**Crystals of space group R-3c: mean nearest-neighbour distance and Poisson's ratio**

The table lists mean nearest-neighbour distance and Poisson's ratio for 10 crystals of space group R-3c. I calculated all values with MACE-MPA-0+D3(BJ) in MACE 0.3.16.

| crystal | mean nearest-neighbour distance (Å) | Poisson's ratio |
|---|---|---|
| ZnSe3C | 2.0225 | 0.354 |
| AlInO3 | 1.9488 | 0.365 |
| LaAlO3 | 2.0249 | 0.270 |
| Rb3AuO2 | 2.4613 | 0.349 |
| Y2O3 | 2.2390 | 0.311 |
| ZnCS3 | 1.8622 | 0.350 |
| ScInO3 | 2.0714 | 0.349 |
| MgSiO3 | 1.6948 | 0.272 |
| NaPO3 | 1.8334 | 0.304 |
| TaCuO3 | 2.0063 | 0.354 |

Of all entries, AlInO3 has the highest Poisson's ratio (0.365) and LaAlO3 the lowest (0.270). The Poisson's ratio and the mean nearest-neighbour distance show no clear connection here. Compare Rb3AuO2 and ZnCS3: Poisson's ratio 0.349 and 0.350, nearly equal. Mean nearest-neighbour distance 2.4613 Å and 1.8622 Å, clearly apart.